## Mean nearest-neighbour distances in a set of crystals that contain aluminium

Below are the mean nearest-neighbour distances of 10 crystals that contain aluminium. They were calculated with PET-MAD-S 1.6. The program was UPET 0.3.1. The column for mean atomic mass needs no calculation. It is taken from the chemical formula.

```
crystal,structure,mean atomic mass (u),mean nearest-neighbour distance (Å)
Al8SbAs3P4,R3m,43,2.4114
Al2InBN4,Pmm2,29,1.7708
TaAl2,fluorite,78,2.6931
Ti3AlSi2,P6_3/mmc,38,2.5414
AlGaAsN,R3m,46,2.0973
Al3Ga5P4N4,P1,38,2.0444
BaAlPt,P-6m2,120,2.8447
Al2GaBN4,P3m1,24,1.7699
Sc4AlGaIn4N10,Pm,44,2.2141
Al5Ga2InAs6N2,Pm,54,2.2082
```

Crystals with a larger mean nearest-neighbour distance mostly have a higher mean atomic mass as well. Compare Ti3AlSi2 with AlGaAsN. The mean nearest-neighbour distance is larger for Ti3AlSi2 (2.5414 Å against 2.0973 Å). The mean atomic mass is lower for Ti3AlSi2 (38 u against 46 u). This runs against the tendency. The mean nearest-neighbour distance ranges from 1.7699 Å for Al2GaBN4 to 2.8447 Å for BaAlPt.